### Films with (110) faces that contain selenium: band gap, electron affinity and ionisation energy

The table covers 7 films with (110) faces that contain selenium. Its columns give the band gap, electron affinity and ionisation energy, as calculated with LDA in VASP. The crystal structures had been relaxed with r2SCAN before these calculations.

| crystal | crystal structure | film | band gap (eV) | electron affinity (eV) | ionisation energy (eV) |
|---|---|---|---|---|---|
| BeSe(110) | zinc blende | 14.6 Å | 2.237 | 3.9 | 6.106 |
| LiGaSe2(110) | I-42d | 10.4 Å | 2.219 | 4.0 | 6.182 |
| ZnCu2GeSe2S2(110) | Pmn2_1 | 10.0 Å | 0.945 | 4.2 | 5.184 |
| Cd2TeSe(110) | Pmn2_1 | 8.0 Å | 0.907 | 4.7 | 5.592 |
| InCuSe2(110) | I-42d | 6.1 Å | 0.719 | 4.7 | 5.416 |
| InAgSe2(110) | I-42d | 10.7 Å | 0.898 | 5.0 | 5.862 |
| SnSeS(110) | Imma | 10.6 Å | 0.487 | 5.5 | 6.015 |

Most crystals with a larger electron affinity show a smaller band gap. Compare InAgSe2(110) and InCuSe2(110). The electron affinity is 5.0 eV for InAgSe2(110) and 4.7 eV for InCuSe2(110). The band gap is 0.898 eV for InAgSe2(110) and 0.719 eV for InCuSe2(110). So InAgSe2(110) has the larger electron affinity but the larger band gap. Of the crystals in the table, BeSe(110) has the largest band gap, at 2.237 eV. SnSeS(110) has the smallest, at 0.487 eV.